### Films that contain aluminium: ionisation energy, electron affinity and band gap

We run LDA calculations in SIESTA 5.4.2 on 19 films that contain aluminium and collect their ionisation energy, electron affinity and band gap in the table below. We take the crystal structures as relaxed beforehand with PBEsol, and compute everything here on top of them.

```json
[
  {"crystal": "Y2ScAlN4(11-20)", "crystal structure": "R3m", "film": "4.9 Å", "ionisation energy (eV)": 3.223, "electron affinity (eV)": 2.924, "band gap (eV)": 0.3},
  {"crystal": "CaAlAs(11-20)", "crystal structure": "P3m1", "film": "4.0 Å", "ionisation energy (eV)": 3.667, "electron affinity (eV)": 3.022, "band gap (eV)": 0.6},
  {"crystal": "Sc2AlInN4(11-20)", "crystal structure": "R-3m", "film": "4.7 Å", "ionisation energy (eV)": 3.934, "electron affinity (eV)": 3.502, "band gap (eV)": 0.4},
  {"crystal": "GaAlN2(110)", "crystal structure": "P4/mmm", "film": "6.2 Å", "ionisation energy (eV)": 4.627, "electron affinity (eV)": 4.334, "band gap (eV)": 0.3},
  {"crystal": "Al4GaSb5(11-20)", "crystal structure": "R3m", "film": "8.7 Å", "ionisation energy (eV)": 4.850, "electron affinity (eV)": 4.179, "band gap (eV)": 0.7},
  {"crystal": "AlGaIn2Sb4(11-20)", "crystal structure": "P3m1", "film": "8.9 Å", "ionisation energy (eV)": 4.935, "electron affinity (eV)": 3.906, "band gap (eV)": 1.0},
  {"crystal": "AlGaInSb3(11-20)", "crystal structure": "P3m1", "film": "4.4 Å", "ionisation energy (eV)": 5.001, "electron affinity (eV)": 3.811, "band gap (eV)": 1.2},
  {"crystal": "AlGaInAs3(100)", "crystal structure": "Imm2", "film": "10.3 Å", "ionisation energy (eV)": 5.055, "electron affinity (eV)": 4.382, "band gap (eV)": 0.7},
  {"crystal": "AlGa4As4P(010)", "crystal structure": "Cm", "film": "7.9 Å", "ionisation energy (eV)": 5.259, "electron affinity (eV)": 4.227, "band gap (eV)": 1.0},
  {"crystal": "GaAlAs2(11-20)", "crystal structure": "R3m", "film": "10.1 Å", "ionisation energy (eV)": 5.266, "electron affinity (eV)": 4.512, "band gap (eV)": 0.8},
  {"crystal": "AlGa4As3P2(100)", "crystal structure": "I-4m2", "film": "5.9 Å", "ionisation energy (eV)": 5.320, "electron affinity (eV)": 5.130, "band gap (eV)": 0.2},
  {"crystal": "Al3Ga2As3P2(010)", "crystal structure": "Cm", "film": "7.9 Å", "ionisation energy (eV)": 5.421, "electron affinity (eV)": 4.305, "band gap (eV)": 1.1},
  {"crystal": "AlH3(100)", "crystal structure": "Pnnm", "film": "8.1 Å", "ionisation energy (eV)": 5.462, "electron affinity (eV)": 3.201, "band gap (eV)": 2.3},
  {"crystal": "Al2AsP(11-20)", "crystal structure": "R3m", "film": "7.9 Å", "ionisation energy (eV)": 5.571, "electron affinity (eV)": 4.397, "band gap (eV)": 1.2},
  {"crystal": "AlB3N4(11-20)", "crystal structure": "P3m1", "film": "5.4 Å", "ionisation energy (eV)": 5.812, "electron affinity (eV)": 3.409, "band gap (eV)": 2.4},
  {"crystal": "AlN(10-10)", "crystal structure": "wurtzite", "film": "13.5 Å", "ionisation energy (eV)": 5.914, "electron affinity (eV)": 3.080, "band gap (eV)": 2.8},
  {"crystal": "AlGa2N3(11-20)", "crystal structure": "P3m1", "film": "6.3 Å", "ionisation energy (eV)": 6.019, "electron affinity (eV)": 4.049, "band gap (eV)": 2.0},
  {"crystal": "YAlO3(100)", "crystal structure": "Pnma", "film": "10.7 Å", "ionisation energy (eV)": 6.584, "electron affinity (eV)": 3.027, "band gap (eV)": 3.6},
  {"crystal": "NbAlO4(010)", "crystal structure": "Pnc2", "film": "9.2 Å", "ionisation energy (eV)": 7.478, "electron affinity (eV)": 4.736, "band gap (eV)": 2.7}
]
```

- YAlO3(100) has the largest band gap in the table, 3.6 eV, and AlGa4As3P2(100) has the smallest, 0.2 eV.
- When the band gap goes up, the ionisation energy mostly goes up with it.
- Not every pair follows it. Al4GaSb5(11-20) has a band gap of 0.7 eV and AlGa4As3P2(100) one of 0.2 eV, but the ionisation energy of Al4GaSb5(11-20) is 4.850 eV, which is lower than the 5.320 eV of AlGa4As3P2(100).
- The 10 crystals that contain gallium have a mean band gap of 0.9 eV, and the others have one of 1.8 eV.